Band gap and effective hole mass for a set of crystals that contain magnesium

We calculated band gap and effective hole mass for 13 crystals that contain magnesium. The method was LDA, and the program was SIESTA. Structure relaxation was done separately, with HSE06. The mean atomic mass column is derived from the formula alone.

```
crystal,structure,band gap (eV),hole mass (mₑ),mean atomic mass (u)
MgCN2,R-3m,3.7,1.23,16
MgAlNO,Pmc2_1,2.9,1.39,20
CaMg2S3,P-3m1,2.6,0.49,31
Ca2Mg4Se3S3,P2/m,2.5,0.42,43
Ca2Mg4Se3S3,P2/c,2.4,0.44,43
CaMg2Se3,P-3m1,2.3,0.36,54
MgZnSe2,R3m,1.6,0.33,62
Mg2AlAgS4,Ama2,1.4,0.69,39
KMg4As2P,P4/mmm,1.2,0.63,40
MgWN2,P6_3/mmc,1.0,0.35,59
MgSnAsP,I2_12_12_1,0.8,0.19,62
Mg3Hg2Se5,I-4m2,0.6,0.28,87
MgSnSbP,I2_12_12_1,0.4,0.13,74
```

Crystals with a larger effective hole mass mostly have a lower mean atomic mass. MgAlNO and MgCN2 go against the tendency. The effective hole mass is larger for MgAlNO, at 1.39 mₑ against 1.23 mₑ. Its mean atomic mass is still higher, at 20 u against 16 u. The largest effective hole mass belongs to MgAlNO. The smallest belongs to MgSnSbP.

The band gaps here come from LDA. They are usually smaller than measured values. These results do not tell us whether every crystal here can be made. Some of them exist only on paper.